Crystals that contain carbon: band gaps

Here we look at 10 crystals that contain carbon. Their band gaps were calculated in VASP 6.6.1 with r2SCAN+D3(BJ), and the table below shows the results. Before these calculations, all structures were relaxed with a different method, PBE. Keep in mind that the mean atomic mass needs no calculation at all: the formula alone determines it.

```json
[
  {"crystal": "Li2CO3 (C2/c)", "mean atomic mass (u)": 12.3, "band gap (eV)": 5.5},
  {"crystal": "Ca2SiCO6 (R32)", "mean atomic mass (u)": 21.6, "band gap (eV)": 4.3},
  {"crystal": "K2CO3 (C2/c)", "mean atomic mass (u)": 23.0, "band gap (eV)": 4.3},
  {"crystal": "SiC (wurtzite)", "mean atomic mass (u)": 20.0, "band gap (eV)": 2.7},
  {"crystal": "Si3Sn2C5 (Cm)", "mean atomic mass (u)": 38.2, "band gap (eV)": 1.4},
  {"crystal": "SnC (zinc blende)", "mean atomic mass (u)": 65.4, "band gap (eV)": 0.9},
  {"crystal": "GeSn3C2 (I-4m2)", "mean atomic mass (u)": 75.5, "band gap (eV)": 0.0},
  {"crystal": "In2CS (R3m)", "mean atomic mass (u)": 68.4, "band gap (eV)": 0.0},
  {"crystal": "SiC (Pmma)", "mean atomic mass (u)": 20.0, "band gap (eV)": 0.0},
  {"crystal": "GePb2C (Cm)", "mean atomic mass (u)": 124.8, "band gap (eV)": 0.0}
]
```

There is a general tendency in the table for the band gap to decrease as the mean atomic mass increases. You can see an exception in Si3Sn2C5 and SiC (Pmma): Si3Sn2C5 has the higher mean atomic mass of the two, 38.2 u compared with 20.0 u, and still its band gap (1.4 eV) is larger than that of SiC (Pmma) (0.0 eV). If we split the table into the 3 crystals that contain oxygen and the remaining ones, the mean band gap is 4.7 eV for the first group and 0.7 eV for the second.